What follows is a table of density and mean nearest-neighbour distance for 12 crystals of three elements, computed with MACE-MPA-0 in MACE 0.3.16. The mean atomic mass is fixed by the formula, so it is not something the calculations produced.

| crystal | structure | density (g/cm³) | mean atomic mass (u) | mean nearest-neighbour distance (Å) |
|---|---|---|---|---|
| Ta3Nb4P7 | C2/m | 8.546 | 80.81 | 2.471 |
| SnPb5Te6 | C2/m | 7.599 | 160.03 | 3.246 |
| Si3CO8 | P3m1 | 2.025 | 18.69 | 1.510 |
| Ti3BeGa2 | P-3m1 | 5.482 | 48.68 | 2.627 |
| BaZrO3 | I4/mcm | 5.960 | 55.31 | 2.286 |
| V4Ag2O11 | C2/m | 4.501 | 35.03 | 1.811 |
| ZrNbMo2 | Heusler | 8.722 | 94.01 | 2.854 |
| MnFe3B4 | Pm | 7.070 | 33.21 | 1.948 |
| Sr2SO5 | C2/m | 3.689 | 35.91 | 1.793 |
| TiSi3O8 | Immm | 4.143 | 21.68 | 1.798 |
| LiNbS3 | R-3c | 3.258 | 39.21 | 2.437 |
| TaVNi6 | Pmm2 | 10.235 | 73.01 | 2.496 |

As a rough guide, the crystals whose mean atomic mass is higher are mostly also the ones whose density is higher. Compare SnPb5Te6 with TaVNi6: the mean atomic mass is 160.03 u for SnPb5Te6 and 73.01 u for TaVNi6, so SnPb5Te6 has the higher mean atomic mass. Even so, its density of 7.599 g/cm³ is lower than the 10.235 g/cm³ of TaVNi6. The reason SnPb5Te6 ends up less dense than TaVNi6, despite heavier atoms, is the room each atom occupies. In SnPb5Te6 it is 35.0 Å³ per atom, in TaVNi6 only 11.8 Å³. Density is simply mean atomic mass over volume per atom, and here the volume wins.